Using GPAW at the PBE+D3(BJ) level, we obtain the density of states near the Fermi level and work function of 6 films that contain bismuth, listed in the table. The structures come from a prior relaxation with PBEsol.

\begin{tabular}{lrrrr}
\hline
crystal & crystal structure & film & DOS within 0.2 eV of the Fermi level (states/eV per atom) & work function (eV) \\
\hline
ZnSnBi2(11-20) & R3m & 6.9 Å & 0.58 & 4.30 \\
CdSnBiSb(11-20) & R3m & 7.0 Å & 0.52 & 4.40 \\
AlInBi2(010) & Amm2 & 9.1 Å & 0.63 & 4.17 \\
InBi(10-10) & NiAs type & 14.4 Å & 0.55 & 4.04 \\
NaBi3(0001) & P6\_3/mmc & 5.6 Å & 0.63 & 3.58 \\
CuBi(10-10) & NiAs type & 15.0 Å & 0.32 & 3.98 \\
\hline
\end{tabular}

The largest value of the work function belongs to CdSnBiSb(11-20) (4.40 eV) and the smallest to NaBi3(0001) (3.58 eV). In this table the density of states near the Fermi level and the work function show no clear relation.